**Values of density of states near the Fermi level, distance to the site's neighbours and change in volume per atom for point defects in crystals that contain silicon**

The 11 point defects in crystals that contain silicon below are listed with their density of states near the Fermi level, distance to the site's neighbours and change in volume per atom, computed by LDA in CP2K 2026.2.

| crystal | crystal structure | defect | DOS within 0.4 eV of the Fermi level (states/eV per atom) | mean distance to neighbours (Å) | change in volume (%) |
|---|---|---|---|---|---|
| Si3Ge2C | P3m1 | 16.7% Ga, +2.25% biaxial strain in the (0001) plane | 0.20 | 2.2739 | 1.5 |
| Si7C | Amm2 | Al-doped, cell of 32 atoms | 0.14 | 2.3318 | 0.4 |
| CoNi3Si8 | Pm-3m | 12.5% As | 0.27 | 2.3774 | 3.7 |
| Si4Ge3Sn | P3m1 | 6.25% Al | 0.09 | 2.4088 | 0.7 |
| SiSn | Cm | 12.5% Ga | 0.16 | 2.4439 | -2.9 |
| Co2NiSi6 | P-3m1 | 16.7% In | 0.32 | 2.5583 | 9.7 |
| SiGe2Pb | R3m | Sn-doped, cell of 28 atoms | 0.10 | 2.5584 | -0.5 |
| Si2GeSn | P3m1 | 5.56% In | 0.11 | 2.6307 | 1.2 |
| Ti2SiGe | C2/m | 14.3% As | 0.62 | 2.8161 | 1.3 |
| Ti4Si7Ge | C2 | 14.3% Al | 0.43 | 2.8272 | 1.8 |
| Ga4SiPb | R3m | 6.25% Sn | 0.41 | 2.9202 | 1.8 |

A larger change in volume per atom mostly goes with a higher density of states near the Fermi level in these crystals. A deviation: CoNi3Si8 with 12.5% As has change in volume per atom 3.7 % and density of states near the Fermi level 0.27 states/eV per atom, while Ti2SiGe with 14.3% As has change in volume per atom 1.3 % and density of states near the Fermi level 0.62 states/eV per atom. Although the change in volume per atom of CoNi3Si8 with 12.5% As is larger, its density of states near the Fermi level is lower.

A further exception is Si4Ge3Sn with 6.25% Al. Its change in volume per atom of 0.7 % is larger than the -2.9 % of SiSn with 12.5% Ga, yet its density of states near the Fermi level of 0.09 states/eV per atom is lower than the 0.16 states/eV per atom of SiSn with 12.5% Ga. Of the crystals listed, Ti2SiGe with 14.3% As has the highest density of states near the Fermi level (0.62 states/eV per atom) and Si4Ge3Sn with 6.25% Al the lowest (0.09 states/eV per atom).